Overview of the calculated mean nearest-neighbour distance and Young's modulus of crystals of space group C2/m

Calculations with PBE in VASP 6.6.1 were carried out for 12 crystals of space group C2/m. The resulting mean nearest-neighbour distance and Young's modulus are summarized in the table.

| crystal | mean nearest-neighbour distance (Å) | Young's modulus (GPa) |
|---|---|---|
| YSc5N6 | 2.237 | 344.6 |
| Sc2AlN3 | 2.118 | 355.2 |
| GeSn | 2.781 | 58.6 |
| YSc4N5 | 2.240 | 340.6 |
| Mg3SnPb2Se6 | 2.859 | 72.2 |
| Pb5Te4Se | 3.205 | 60.6 |
| Bi4PClO4 | 2.405 | 78.1 |
| YScN2 | 2.304 | 311.6 |
| Si | 2.349 | 132.9 |
| Mg3Sn2PbSe6 | 2.848 | 72.2 |
| Pb6SeS5 | 2.992 | 74.2 |
| Ba2TaBiO6 | 2.193 | 122.4 |

Crystals with a larger mean nearest-neighbour distance tend to have a lower Young's modulus. An exception to this tendency is provided by Pb6SeS5 and GeSn: Pb6SeS5 has the larger mean nearest-neighbour distance of the two (2.992 Å against 2.781 Å), yet its Young's modulus (74.2 GPa) is higher than that of GeSn (58.6 GPa). In the comparison of YSc4N5 with Ba2TaBiO6, a similar deviation is observed. The larger mean nearest-neighbour distance is found for YSc4N5, with 2.240 Å against 2.193 Å, while the Young's modulus of YSc4N5, 340.6 GPa, is higher than the 122.4 GPa calculated for Ba2TaBiO6. The Young's modulus is highest for Sc2AlN3 (355.2 GPa) and lowest for GeSn (58.6 GPa). For the remaining crystals the mean Young's modulus is 83.9 GPa, whereas for the 4 crystals that contain scandium it is 338.0 GPa.